The table lists the band gap, shear modulus and density of 6 crystals that contain palladium, calculated with rev-vdW-DF2 in VASP.

```
crystal       structure  band gap (eV)  shear modulus (GPa)  density (g/cm³)
PdO2          CdI2 type          0.839                   46            6.713
ScPdSb     half-Heusler          0.273                   47            7.121
PdPtSe2S2          P2_1          0.149                   21            6.907
LiPd2Sn         Heusler          0.000                   23            8.974
Pd3Pt        Cu3Au type          0.000                   51           14.236
NiPd3        Cu3Au type          0.000                   61           11.219
```

Where the shear modulus is higher, the density is mostly higher too. The trend does not hold for PdO2 against PdPtSe2S2. Although PdO2 has a higher shear modulus, 46 GPa compared with 21 GPa, its density of 6.713 g/cm³ is lower than the 6.907 g/cm³ of PdPtSe2S2. The highest shear modulus in the table belongs to NiPd3 (61 GPa), the lowest to PdPtSe2S2 (21 GPa).